# Point defects in crystals that contain selenium, defect formation energy, outward shift of the neighbours and density of states near the Fermi level

The table lists defect formation energy, outward shift of the neighbours and density of states near the Fermi level for 16 point defects in crystals that contain selenium, all computed with r2SCAN+D3(BJ) in VASP.

```
crystal	crystal structure	defect	defect formation energy (eV)	mean outward shift of neighbours (Å)	DOS within 0.4 eV of the Fermi level (states/eV per atom)
HfTaSe4	P-3m1	Ta vacancy, cell of 23 atoms	3.2	-0.03	0.30
NbWMo2Se8	Pmm2	Mo vacancy (site 1 of 2), cell of 23 atoms	5.6	-0.01	0.55
NbW2MoSe8	P-6m2	Mo-on-W antisite, cell of 36 atoms	-0.4	0.00	0.23
Bi3Sb3Se4S2	P3m1	Sb-on-Se antisite (site 2 of 4), cell of 36 atoms	1.2	0.01	0.18
PtTeSe	P3m1	Te-on-Se antisite, cell of 27 atoms	0.1	0.02	0.30
TiWSe2S2	P-6m2	Ti vacancy, cell of 23 atoms	4.7	0.02	0.14
Hf2TeSe2S	P3m1	S-on-Hf antisite (next to 3 Se and 3 Te), cell of 24 atoms	4.5	0.02	0.11
TaW3Se8	Pmm2	Ta-on-W antisite (site 3 of 3), cell of 24 atoms	-0.8	0.03	0.39
NbMoSe4	P-6m2	Mo vacancy, cell of 23 atoms	5.5	0.03	0.70
NbWSe4	P-6m2	Nb-on-W antisite, cell of 24 atoms	-1.1	0.03	0.54
Ta2Mo2Se7S	P3m1	Mo vacancy (site 2 of 2), cell of 35 atoms	5.7	0.06	0.58
NbW3SeS7	P3m1	S-on-W antisite (site 2 of 3), cell of 36 atoms	5.7	0.06	0.25
NiTeSe	P3m1	Te vacancy, cell of 26 atoms	1.3	0.10	0.52
Pt5Te2Se8	P-3m1	Se-on-Pt antisite (site 2 of 3), cell of 45 atoms	1.9	0.14	0.28
TiMoTe2Se2	P3m1	Te-on-Ti antisite, cell of 24 atoms	4.2	0.24	0.28
HfTiSe2S2	Pm	S vacancy (next to 1 Hf and 2 Ti), cell of 23 atoms	2.9	0.38	0.41
```

The defect formation energy averages 4.1 eV over the 6 crystals that contain sulfur and 1.9 eV over the rest. In this set, the defect formation energy shows no clear trend with the density of states near the Fermi level.